**Table of band gaps for crystals that contain zinc**

We calculated the band gaps of 9 crystals that contain zinc with AM05 as implemented in VASP, and the values are collected in the table. Before the properties were calculated, each structure had been relaxed at the PBEsol level. The mean atomic mass column was determined from the composition alone and did not depend on the calculations. Calculations with AM05 generally underestimate band gaps relative to measurement. Calculations of this kind do not show whether all of these crystals can be made, and some of them exist only on paper.

| crystal | structure | mean atomic mass (u) | band gap (eV) |
|---|---|---|---|
| V2ZnAl5 | Cmmm | 38 | 0.00 |
| ScZnAlO4 | R3m | 29 | 2.58 |
| ZnHgSi2B4C2 | Pm | 39 | 0.00 |
| ScZnInO4 | R3m | 41 | 1.90 |
| Mg3Zn2O5 | R-3m | 28 | 2.42 |
| ScZnGaO4 | R3m | 35 | 1.82 |
| Zn4PbTe5 | R3m | 111 | 0.63 |
| V4Zn5 | I4/mmm | 59 | 0.00 |
| ZnSiO3 | Ibam | 28 | 3.61 |

Replacing one element by the next one down its group did not shift the band gap in a consistent direction: ScZnAlO4 2.58 eV, ScZnGaO4 1.82 eV, ScZnInO4 1.90 eV. A tendency was seen for the band gap to be smaller in crystals with a higher mean atomic mass. Compared with V2ZnAl5, ScZnInO4 had a higher mean atomic mass (41 u against 38 u) but a larger band gap (1.90 eV against 0.00 eV), contrary to the trend. Zn4PbTe5 and ZnHgSi2B4C2 were also an exception: Zn4PbTe5 had the higher mean atomic mass (111 u against 39 u), yet its band gap was larger than that of ZnHgSi2B4C2 (0.63 eV against 0.00 eV).